### Films with (100) faces: work function and density of states near the Fermi level

For 9 films with (100) faces, the work function and density of states near the Fermi level below were calculated with LDA using GPAW. Before these calculations, each structure was relaxed with r2SCAN.

| crystal | crystal structure | film | work function (eV) | DOS within 0.2 eV of the Fermi level (states/eV per atom) |
|---|---|---|---|---|
| RuB2(100) | Pmmn | 7.1 Å | 5.2 | 0.3 |
| PdPtSi(100) | I-4m2 | 12.1 Å | 5.3 | 0.3 |
| Pt2SiGe(100) | Pmn2_1 | 5.4 Å | 5.0 | 0.5 |
| HfNiGe2(100) | Pmn2_1 | 5.8 Å | 4.4 | 0.5 |
| TaSiAs(100) | P4/nmm | 7.0 Å | 4.7 | 0.6 |
| TiTaSi4(100) | Amm2 | 5.3 Å | 4.8 | 0.6 |
| TlAuSe2(100) | I-4m2 | 5.5 Å | 5.1 | 0.7 |
| Ti2Ag2SiGe(100) | Pmn2_1 | 5.7 Å | 4.6 | 0.8 |
| CoP(100) | Pnma | 5.0 Å | 5.4 | 0.9 |

The work function and the density of states near the Fermi level show no clear relation in this table.